**Table of heat capacity at 300 K and transverse speed of sound for crystals of two elements**

Here we report calculated heat capacity at 300 K and transverse speed of sound for 14 crystals of two elements. All values come from PBEsol calculations run in VASP 6.6.1.

```
crystal    structure  isobaric heat capacity at 300 K (J/(K·mol of atoms))  transverse speed of sound (km/s)
V3Rh           Pm-3n                                                  23.6                             3.750
TaV        CsCl type                                                  25.1                             2.017
ZnTe     zinc blende                                                  24.2                             2.064
TiC        rock salt                                                  17.1                             6.155
ZrC        rock salt                                                  18.9                             5.051
GeTe             R3m                                                  24.7                             2.283
SrRh2    cubic Laves                                                  25.5                             2.262
SiC           P6_3mc                                                  13.7                             7.615
TeSe              C2                                                  24.7                             1.814
NaO             Immm                                                  22.1                             3.235
Ge5Sn3         P-43m                                                  23.7                             2.468
VSe          WC type                                                  23.5                             3.733
Ag3Sn     Cu3Au type                                                  26.0                             1.620
LuNi2    cubic Laves                                                  24.6                             2.289
```

At the top end of the heat capacity at 300 K values sits Ag3Sn with 26.0 J/(K·mol of atoms). At the bottom end is SiC with 13.7 J/(K·mol of atoms). Crystals with a higher heat capacity at 300 K tend to have a lower transverse speed of sound, though not necessarily without exceptions. One departure concerns SrRh2 and TeSe. With 25.5 J/(K·mol of atoms), SrRh2 has a higher heat capacity at 300 K than TeSe with 24.7 J/(K·mol of atoms), but its transverse speed of sound is higher: 2.262 km/s compared with 1.814 km/s. A second exception is V3Rh, which has a higher heat capacity at 300 K than NaO (23.6 J/(K·mol of atoms) against 22.1 J/(K·mol of atoms)), yet its transverse speed of sound is higher than that of NaO (3.750 km/s against 3.235 km/s). Splitting the table, we find a mean heat capacity at 300 K of 16.6 J/(K·mol of atoms) for the 3 crystals that contain carbon and of 24.3 J/(K·mol of atoms) for all others.